The table below lists the Fermi velocity and volume per atom of 8 crystals that contain chromium, all calculated with PBEsol in GPAW.

| crystal | structure | mean Fermi velocity (×10⁵ m/s) | volume per atom (Å³) |
|---|---|---|---|
| CrFeNi2 | P4mm | 2.8 | 10.7 |
| Cr3Ge | Cu3Au type | 2.3 | 11.9 |
| ZnCrFeCo | F-43m | 1.1 | 12.0 |
| CrBe2Co | Heusler | 3.3 | 9.3 |
| CrFeAs2 | P-3m1 | 3.5 | 14.4 |
| CrH2 | fluorite | 3.3 | 5.5 |
| CrFe3 | P-6m2 | 2.7 | 10.3 |
| Cr2In | I4/mmm | 2.8 | 14.1 |

Among the crystals listed, CrFeAs2 has the largest volume per atom, at 14.4 Å³, while CrH2 has the smallest, at 5.5 Å³. In this set of crystals, the Fermi velocity shows no clear dependence on the volume per atom. With volumes per atom of 11.9 Å³ and 12.0 Å³, Cr3Ge and ZnCrFeCo are nearly alike in this respect, but their Fermi velocities, 2.3 ×10⁵ m/s and 1.1 ×10⁵ m/s, are clearly apart.